The table lists the electron affinity, ionisation energy, mean nearest-neighbour distance and band gap of 10 films with (110) faces that contain phosphorus, as calculated with PBE in GPAW.

```json
[
  {"crystal": "Al3PN2(110)", "crystal structure": "Cmc2_1", "film": "15.1 Å", "electron affinity (eV)": 3.30, "ionisation energy (eV)": 5.668, "mean nearest-neighbour distance (Å)": 1.9746, "band gap (eV)": 2.367},
  {"crystal": "AlP(110)", "crystal structure": "zinc blende", "film": "17.5 Å", "electron affinity (eV)": 4.52, "ionisation energy (eV)": 5.711, "mean nearest-neighbour distance (Å)": 2.3679, "band gap (eV)": 1.190},
  {"crystal": "Ga2AsP(110)", "crystal structure": "–", "film": "8 Å, P at the surface", "electron affinity (eV)": 4.06, "ionisation energy (eV)": 5.138, "mean nearest-neighbour distance (Å)": 2.4120, "band gap (eV)": 1.081},
  {"crystal": "Al3As2P(110)", "crystal structure": "–", "film": "12 Å, P at the surface", "electron affinity (eV)": 4.37, "ionisation energy (eV)": 5.314, "mean nearest-neighbour distance (Å)": 2.4139, "band gap (eV)": 0.947},
  {"crystal": "Al5As3P2(110)", "crystal structure": "–", "film": "10 Å, P at the surface", "electron affinity (eV)": 4.59, "ionisation energy (eV)": 5.421, "mean nearest-neighbour distance (Å)": 2.4135, "band gap (eV)": 0.832},
  {"crystal": "BP(110)", "crystal structure": "zinc blende", "film": "9.5 Å", "electron affinity (eV)": 5.09, "ionisation energy (eV)": 5.588, "mean nearest-neighbour distance (Å)": 1.9349, "band gap (eV)": 0.500},
  {"crystal": "YPbPSe(110)", "crystal structure": "P4/mmm", "film": "5.9 Å", "electron affinity (eV)": 3.02, "ionisation energy (eV)": 3.490, "mean nearest-neighbour distance (Å)": 2.8044, "band gap (eV)": 0.470},
  {"crystal": "YPbPS(110)", "crystal structure": "P4/mmm", "film": "5.8 Å", "electron affinity (eV)": 2.88, "ionisation energy (eV)": 3.201, "mean nearest-neighbour distance (Å)": 2.7448, "band gap (eV)": 0.319},
  {"crystal": "Sr3Ca6BiAs2P3(110)", "crystal structure": "–", "film": "9 Å, As at the surface", "electron affinity (eV)": 3.22, "ionisation energy (eV)": 3.410, "mean nearest-neighbour distance (Å)": 2.8926, "band gap (eV)": 0.185},
  {"crystal": "B2SbP(110)", "crystal structure": "–", "film": "8 Å, P at the surface", "electron affinity (eV)": 4.75, "ionisation energy (eV)": 4.897, "mean nearest-neighbour distance (Å)": 2.0485, "band gap (eV)": 0.152}
]
```

The mean nearest-neighbour distance ranges from 1.9349 Å for BP(110) to 2.8926 Å for Sr3Ca6BiAs2P3(110). As a rule, crystals whose ionisation energy is higher have a smaller mean nearest-neighbour distance. An exception is formed by Al5As3P2(110) and B2SbP(110): Al5As3P2(110) has the higher ionisation energy (5.421 eV against 4.897 eV), yet its mean nearest-neighbour distance is larger (2.4135 Å against 2.0485 Å). AlP(110) and BP(110) constitute a further case that runs counter to the tendency. The ionisation energy is higher for AlP(110), at 5.711 eV versus 5.588 eV, whereas the mean nearest-neighbour distance is larger for AlP(110) (2.3679 Å) than for BP(110) (1.9349 Å).